This page collects the calculated mean nearest-neighbour distance and band gap of 7 crystals that contain indium, obtained with r2SCAN+D3(BJ)-ATM in the unnamed plane-wave code.

| crystal | mean nearest-neighbour distance (Å) | band gap (eV) |
|---|---|---|
| GaIn5N6 (P31m) | 2.0655 | 0.317 |
| Ga2InN3 (P6_3mc) | 1.9666 | 0.966 |
| Sc4InN5 (I4/mmm) | 2.2299 | 0.598 |
| Al2In2AsP3 (Fmm2) | 2.4287 | 1.678 |
| Sc3InN4 (P4/mmm) | 2.2328 | 0.714 |
| Al2In2As3P (Fmm2) | 2.4571 | 1.476 |
| Ga2InP3 (P6_3mc) | 2.3841 | 1.313 |

A larger mean nearest-neighbour distance tends to go with a larger band gap. Not all crystals follow this. Sc4InN5 has a larger mean nearest-neighbour distance than Ga2InN3 (2.2299 Å against 1.9666 Å) but a smaller band gap (0.598 eV against 0.966 eV).